**Table of mean nearest-neighbour distance, density of states near the Fermi level, minimum optical phonon frequency and maximum zone-centre phonon frequency without LO shift for crystals that contain germanium**

This table gives 6 crystals that contain germanium with their mean nearest-neighbour distance, density of states near the Fermi level, minimum optical phonon frequency and maximum zone-centre phonon frequency without LO shift, calculated in SIESTA with vdW-DF-C09.

```
crystal            mean nearest-neighbour distance (Å)  DOS within 0.2 eV of the Fermi level (states/eV per atom)  min. optical phonon at Γ (cm⁻¹)  max. phonon at Γ, no LO shift (cm⁻¹)
GePb3C2 (Imm2)                                  2.4056                                                      0.162                             40.8                                466.59
Ge3C (P3m1)                                     2.1450                                                      0.187                             77.4                                602.35
ScZnGe (P-62m)                                  2.6239                                                      0.790                             87.9                                244.56
SiGe (NiAs type)                                2.6364                                                      0.357                            130.9                                243.74
GeSe2 (CdI2 type)                               2.6092                                                      0.305                            136.0                                276.40
TiGe (NiAs type)                                2.6107                                                      0.528                            168.9                                326.32
```

- Crystals with a larger mean nearest-neighbour distance mostly have a higher density of states near the Fermi level, with some exceptions.
- Compare GePb3C2 and Ge3C. GePb3C2 has a larger mean nearest-neighbour distance (2.4056 Å vs 2.1450 Å), but its density of states near the Fermi level is lower: 0.162 states/eV per atom vs 0.187 states/eV per atom.
- Of all entries, ScZnGe has the highest density of states near the Fermi level, 0.790 states/eV per atom, and GePb3C2 the lowest density of states near the Fermi level, 0.162 states/eV per atom.
- Mean nearest-neighbour distance is almost the same for ScZnGe and GeSe2, 2.6239 Å and 2.6092 Å, while density of states near the Fermi level differs clearly: 0.790 states/eV per atom against 0.305 states/eV per atom.